We calculated the minimum direct gap, mean nearest-neighbour distance and elastic constant C12 of 8 crystals with the rock-salt structure. The method was LAK, and the program was VASP. The results fill the table below.

| crystal | minimum direct gap (eV) | mean nearest-neighbour distance (Å) | C12 (GPa) |
|---|---|---|---|
| LaP | 0.68 | 3.063 | 33.4 |
| NaBr | 5.33 | 2.936 | 15.3 |
| NaCl | 6.24 | 2.801 | 17.3 |
| YN | 1.24 | 2.469 | 88.6 |
| ScN | 1.54 | 2.265 | 116.6 |
| ZnO | 2.92 | 2.162 | 151.0 |
| GaN | 3.45 | 2.126 | 136.9 |
| MgO | 5.95 | 2.102 | 98.9 |

The elastic constant C12 ranges from 15.3 GPa for NaBr up to 151.0 GPa for ZnO. As a rule, the elastic constant C12 goes down as the mean nearest-neighbour distance goes up. It is a tendency, not a law.

Not every crystal fits. ZnO has a larger mean nearest-neighbour distance than MgO, 2.162 Å against 2.102 Å. Yet its elastic constant C12 is higher, 151.0 GPa against 98.9 GPa. The 3 crystals that contain nitrogen have a mean elastic constant C12 of 114.0 GPa. The others average 63.2 GPa.